### Calculated layer spacing, net spin moment per atom and density of states near the Fermi level of sheets that contain iron

For 6 sheets that contain iron, we calculated the layer spacing, net spin moment per atom and density of states near the Fermi level with rVV10, using the unnamed code. The results are collected in the table below.

```
crystal     layer spacing (Å)  net moment per atom (μB)  DOS within 0.2 eV of the Fermi level (states/eV per atom)
FeClO                  7.8062                      1.34                                                        1.0
FeBr2                  6.2036                      1.33                                                        1.0
MnFePBr                5.8662                      0.98                                                        0.7
Fe2P2Se3S3             6.5464                      0.76                                                        0.6
CdFeBr4                6.2076                      0.67                                                        0.6
FeI2                   6.7161                      1.33                                                        1.1
```

A higher density of states near the Fermi level is mostly accompanied by a larger net spin moment per atom in this set, though not in every case. Compared with FeClO, FeI2 has a higher density of states near the Fermi level (1.1 states/eV per atom versus 1.0 states/eV per atom) but a net spin moment per atom that is smaller (1.33 μB versus 1.34 μB), contrary to the general tendency.